Below you will find 15 crystals that contain sulfur. Their density of states near the Fermi level, formation energy and density were calculated with PBE+D3(BJ), and VASP 6.6.1 was the program used. The mean atomic mass in the table is not a calculated result. It follows directly from the chemical formula.

| crystal | structure | DOS within 0.2 eV of the Fermi level (states/eV per atom) | formation energy (eV/atom) | density (g/cm³) | mean atomic mass (u) |
|---|---|---|---|---|---|
| Sc4Te4SeS | C2/m | 0.163 | −1.391 | 5.306 | 80 |
| TiSeS | C2/m | 0.221 | −1.264 | 4.558 | 53 |
| Ti2TaSe2S4 | P-3m1 | 0.344 | −1.229 | 5.444 | 63 |
| Ti2Se3S | Cm | 0.259 | −1.195 | 5.062 | 61 |
| TiVSeS3 | P3m1 | 0.388 | −1.029 | 4.199 | 46 |
| VS2 | R3m | 0.557 | −0.992 | 3.929 | 38 |
| TaVSe2S2 | P3m1 | 0.611 | −0.899 | 6.590 | 76 |
| VCrS4 | P-6m2 | 0.374 | −0.890 | 4.030 | 39 |
| TiReSe2S2 | R3m | 0.691 | −0.715 | 6.793 | 76 |
| NbSn2S6 | P-3m1 | 0.266 | −0.690 | 4.579 | 58 |
| NbSbS4 | P3m1 | 0.614 | −0.623 | 4.580 | 57 |
| NbReSe2S2 | P-6m2 | 0.740 | −0.607 | 7.243 | 84 |
| TaSnTeS3 | P3m1 | 0.479 | −0.484 | 6.579 | 87 |
| ZnGePbS4 | R3m | 0.360 | −0.364 | 4.880 | 68 |
| PtWS4 | P-6m2 | 0.520 | −0.353 | 7.775 | 85 |

One trend stands out: when the mean atomic mass is higher, the density is in most cases higher too. Looking closely, TaSnTeS3 and TiReSe2S2 do not fit the pattern. The mean atomic mass is 87 u for TaSnTeS3 and 76 u for TiReSe2S2, while the density is 6.579 g/cm³ for TaSnTeS3 and 6.793 g/cm³ for TiReSe2S2, so the density of TaSnTeS3 is lower. How can TaSnTeS3 be less dense than TiReSe2S2 when its atoms are heavier? Each atom takes up more room, 22.02 Å³ against 18.58 Å³. Since density is mean atomic mass over volume per atom, that difference in volume is what decides it. Among these crystals, PtWS4 has the highest density (7.775 g/cm³). The lowest value, 3.929 g/cm³, is found for VS2.